# Crystals of space group Cmc2_1 that contain nitrogen: density and formation energy

The table lists the density and formation energy of 6 crystals of space group Cmc2_1 that contain nitrogen. All values were calculated with PET-OMat-S+D3(BJ) in UPET.

```
crystal  density (g/cm³)  formation energy (eV/atom)
Al3BN4             3.355                       -1.32
ScIn2N3            5.748                       -0.62
AlIn2N3            6.040                       -0.54
In2BN3             6.834                       -0.27
GaIn2N3            6.663                       -0.23
In3BN4             6.874                       -0.07
```

The density and the formation energy tend to rise together. A higher density usually goes with a higher formation energy. An exception is In2BN3. Its density of 6.834 g/cm³ is higher than the 6.663 g/cm³ of GaIn2N3. Its formation energy of -0.27 eV/atom is lower than the -0.23 eV/atom of GaIn2N3. The lowest formation energy belongs to Al3BN4 (-1.32 eV/atom). The highest belongs to In3BN4 (-0.07 eV/atom).